All values in the table were calculated with optB88-vdW using CP2K 2026.2. They cover the mean nearest-neighbour distance and lattice parameter c of 6 crystals of the CdI2 type that contain sulfur.

| crystal | mean nearest-neighbour distance (Å) | c (Å) |
|---|---|---|
| SiS2 | 2.3300 | 5.806 |
| PtS2 | 2.4199 | 5.037 |
| TaS2 | 2.4799 | 5.963 |
| HfS2 | 2.5402 | 5.776 |
| ZrS2 | 2.5793 | 5.833 |
| SnS2 | 2.6293 | 5.777 |

Of all entries, the lattice parameter c is largest for TaS2, at 5.963 Å, and smallest for PtS2, at 5.037 Å. Sorting by mean nearest-neighbour distance leaves the lattice parameter c without a recognizable pattern.